### Electron affinity and minimum direct gap of films that contain tellurium

This brief covers 7 films that contain tellurium. For each, it gives electron affinity and minimum direct gap. The values come from TPSS calculations run in VASP. Structure relaxation used a different method: r2SCAN.

| crystal | crystal structure | film | electron affinity (eV) | minimum direct gap (eV) |
|---|---|---|---|---|
| CdPbTeS(11-20) | R3m | 8.4 Å | 3.56 | 1.8 |
| Cd2TeSe(11-20) | P3m1 | 8.9 Å | 3.93 | 1.7 |
| MgTe(001) | rock salt | 9.0 Å | 4.30 | 1.5 |
| GeSn2Te2Se(11-20) | P3m1 | 4.3 Å | 3.73 | 1.2 |
| SnPbTeSe(11-20) | R3m | 8.8 Å | 3.58 | 1.1 |
| Sn3Te2Se(010) | C2/m | 13.1 Å | 3.86 | 0.6 |
| Sn3TeSe2(100) | Immm | 8.7 Å | 3.84 | 0.5 |

- The electron affinity spans from 3.56 eV for CdPbTeS(11-20) to 4.30 eV for MgTe(001).
- There is no clear pattern between the electron affinity and the minimum direct gap in this data.
- Compare CdPbTeS(11-20) and SnPbTeSe(11-20). Their electron affinities are 3.56 eV and 3.58 eV, nearly equal. Their minimum direct gaps are 1.8 eV and 1.1 eV, clearly apart.